Using PBEsol in GPAW, I worked out the estimated Vickers hardness and minimum optical phonon frequency for 9 crystals that contain arsenic, and these calculated values make up the table below. Unlike the other columns, the mean atomic mass comes straight from the formula rather than from the calculations.

```
crystal     structure  estimated Vickers hardness (GPa)  min. optical phonon at Γ (cm⁻¹)  mean atomic mass (u)
AlAs         wurtzite                              5.71                             66.8                    51
Al3BSb2As2       Amm2                              5.71                             41.5                    61
Al3InAs4        P-43m                              5.36                             65.9                    62
GaBSbAs           R3m                              8.65                             69.4                    69
GaAs         wurtzite                              6.20                             52.9                    72
Ga2InAs3        I-4m2                              5.18                             53.9                    80
In2AsP          P-4m2                              4.45                             55.8                    84
AlInSbAs         Pmm2                              4.19                             56.0                    85
In3As2P        C222_1                              4.25                             50.7                    88
```

In most cases a higher mean atomic mass goes with a lower estimated Vickers hardness. GaBSbAs goes against this. Its mean atomic mass is higher than that of AlAs (69 u against 51 u), yet its estimated Vickers hardness is higher (8.65 GPa against 5.71 GPa). Of the crystals in the table, GaBSbAs has the highest estimated Vickers hardness (8.65 GPa) and AlInSbAs has the lowest estimated Vickers hardness (4.19 GPa).

This type of calculation does not establish that every crystal listed can be made. Some of them exist only on paper.